Aluminium vacancies: maximum shift of a host atom, defect formation energy, density of states near the Fermi level and outward shift of the neighbours

Using VASP 6.6.1 at the PBEsol level, we calculated the maximum shift of a host atom, defect formation energy, density of states near the Fermi level and outward shift of the neighbours of 17 aluminium vacancies. The values are listed below.

| crystal | crystal structure | defect | max. shift of a host atom (Å) | defect formation energy (eV) | DOS within 0.4 eV of the Fermi level (states/eV per atom) | mean outward shift of neighbours (Å) |
|---|---|---|---|---|---|---|
| Al4In2PN5 | P3m1 | Al vacancy (site 4 of 4), cell of 35 atoms | 0.74 | 1.6 | 0.07 | 0.11 |
| AlIn2Sb2N | P3m1 | Al vacancy, cell of 23 atoms | 0.43 | 2.6 | 0.33 | 0.04 |
| Hf2Al3 | Fdd2 | Al vacancy (11-fold site), cell of 29 atoms | 0.31 | 1.8 | 0.60 | -0.05 |
| Al3Cu2 | Immm | Al vacancy (next to 7 Al and 5 Cu), cell of 34 atoms | 0.26 | 0.6 | 0.35 | -0.06 |
| AlCu | P2_1/m | Al vacancy (10-fold site), cell of 31 atoms | 0.26 | 0.8 | 0.25 | -0.06 |
| Al12W | Im-3 | Al vacancy, cell of 25 atoms | 0.24 | 1.8 | 0.42 | -0.03 |
| AlFe3N4 | R3m | Al vacancy, cell of 31 atoms | 0.21 | 5.9 | 0.67 | 0.14 |
| Hf2Al3Cu | Cm | Al vacancy (next to 2 Al and 1 Cu), cell of 35 atoms | 0.20 | 2.4 | 0.46 | -0.17 |
| CaAl9CoAu | P-6m2 | Al vacancy (2-fold site), cell of 23 atoms | 0.15 | 0.8 | 0.30 | -0.06 |
| Ti2AlMo | Heusler | Al vacancy, cell of 31 atoms | 0.13 | 3.0 | 0.81 | -0.13 |
| Al6CuRu5 | Cmmm | Al vacancy (next to 6 Al and 8 Ru), cell of 23 atoms | 0.11 | 4.7 | 0.67 | -0.03 |
| BaAl9Fe2 | P6/mmm | Al vacancy (2-fold site), cell of 23 atoms | 0.10 | 2.8 | 0.60 | -0.10 |
| V2AlC | P6_3/mmc | Al vacancy, cell of 31 atoms | 0.06 | 3.1 | 0.63 | -0.01 |
| Al3Ag | Cmmm | Al vacancy (next to 2 Ag and 10 Al), cell of 31 atoms | 0.05 | 0.7 | 0.37 | -0.05 |
| Al4Co2NiIr | Pmm2 | Al vacancy (next to 2 Co, 4 Ir and 2 Ni), cell of 31 atoms | 0.05 | 2.6 | 0.46 | -0.02 |
| Nb6AlGa | Pm-3 | Al vacancy, cell of 31 atoms | 0.02 | 4.0 | 1.28 | 0.00 |
| Nb3Al | Pm-3n | Al vacancy, cell of 31 atoms | 0.02 | 4.0 | 1.28 | 0.00 |

- Crystals with a higher defect formation energy tend to have a higher density of states near the Fermi level as well, although the trend is not perfect.
- Compare the Al vacancy in Al4In2PN5 with the Al vacancy in Al3Cu2: the Al vacancy in Al4In2PN5 has the higher defect formation energy (1.6 eV against 0.6 eV) but the lower density of states near the Fermi level (0.07 states/eV per atom against 0.35 states/eV per atom).
- The Al vacancy in AlIn2Sb2N and the Al vacancy in Hf2Al3 also go against the trend. The defect formation energy of the Al vacancy in AlIn2Sb2N is higher than that of the Al vacancy in Hf2Al3 (2.6 eV and 1.8 eV respectively), but the density of states near the Fermi level of the Al vacancy in AlIn2Sb2N, at 0.33 states/eV per atom, is lower than the 0.60 states/eV per atom found for the Al vacancy in Hf2Al3.

All defects are neutral, and their energies refer to atoms exchanged with the pure elements.